**Summary of minimum direct gaps for crystals of space group Fm-3m**

Listed below are 7 crystals of space group Fm-3m together with their minimum direct gaps. These values were obtained from LDA+U calculations in VASP. The crystal structures used here had previously been relaxed with PBEsol. The mean atomic mass is included for reference. It is determined by the formula, not by the calculations.

| crystal | mean atomic mass (u) | minimum direct gap (eV) |
|---|---|---|
| BaSrHf2O6 | 67.79 | 3.540 |
| Rb2NiF6 | 38.18 | 2.210 |
| BaSrZr2O6 | 50.34 | 3.187 |
| Sr2ZnMoO6 | 43.26 | 2.548 |
| K2NiF6 | 27.88 | 2.127 |
| Sr2MgMoO6 | 39.15 | 2.391 |
| Cs2NiF6 | 48.72 | 2.287 |

The minimum direct gap ranges from 2.127 eV for K2NiF6 to 3.540 eV for BaSrHf2O6. As a rule, though not without exceptions, the crystals with the higher mean atomic mass are also those with the larger minimum direct gap. This does not hold for Cs2NiF6 and Sr2ZnMoO6. The mean atomic mass is 48.72 u for Cs2NiF6 and 43.26 u for Sr2ZnMoO6, whereas the minimum direct gap is 2.287 eV for Cs2NiF6 and 2.548 eV for Sr2ZnMoO6, so that the minimum direct gap of Cs2NiF6 is smaller. Averaged over the 4 crystals that contain oxygen, the minimum direct gap is 2.917 eV. For the others, the average is 2.208 eV. Substituting one element by its heavier group neighbours increases the minimum direct gap step by step (K2NiF6 2.127 eV, Rb2NiF6 2.210 eV, Cs2NiF6 2.287 eV).

It should be kept in mind that these calculations do not show whether every crystal listed can be made. Some are known only on paper.